### Table of effective hole mass and volume per atom for crystals that contain oxygen

The values in the following table are the effective hole mass and volume per atom of 13 crystals that contain oxygen. I obtained them from r2SCAN calculations carried out in the unnamed code.

```
crystal         structure  hole mass (mₑ)  volume per atom (Å³)
TiSiO4               Cmmm            1.76                  9.09
YTiAl2O6            I-42m            2.15                  9.56
Li2La2Si3O10       I4/mmm            1.27                 10.35
Sr2SiO4            I4/mmm            1.20                 12.00
Zr2SO3             Pmn2_1            1.28                 12.07
ZrTiPb2O6           Fm-3m            0.48                 13.22
LuScO3               R-3c            0.87                 13.31
LiReO4              Fd-3m            2.61                 13.59
SrTe2O6              Cmcm            2.23                 14.04
Sr3TaIn3Si2O14       P321            4.02                 14.45
CsLaZr2O6            Amm2            1.41                 14.68
Ba4ZrHf2PbO12      I4/mmm            1.84                 14.91
BaO             rock salt            1.02                 21.30
```

Sorting the crystals by effective hole mass brings no clear order into their volume per atom. Averaged over the 3 crystals that contain titanium, the volume per atom comes to 10.62 Å³, against 14.07 Å³ for the rest. The volume per atom ranges from 9.09 Å³ for TiSiO4 to 21.30 Å³ for BaO.